# Elemental crystals: density and volume per atom

Calculations with r2SCAN0 in the unnamed code gave the density and volume per atom of 9 elemental crystals. The table below shows the results.

| crystal | structure | density (g/cm³) | volume per atom (Å³) |
|---|---|---|---|
| Cs | fcc | 1.8 | 123.104 |
| Cs | bcc | 1.8 | 122.477 |
| Na | bcc | 1.0 | 39.256 |
| Na | hcp | 1.0 | 37.814 |
| Br | Cmce | 3.9 | 33.988 |
| Se | P3_121 | 4.8 | 27.261 |
| Mg | hcp | 1.8 | 22.772 |
| Li | fcc | 0.5 | 21.354 |
| Al | fcc | 2.8 | 15.939 |

The density does not follow the volume per atom in any clear way here. The density of a crystal equals its mean atomic mass over its volume per atom. If the mass is given in u and the volume in Å³, multiplying by 1.6605 yields g/cm³. The smallest volume per atom is found for Al, with 15.939 Å³. The largest is found for Cs (fcc), with 123.104 Å³.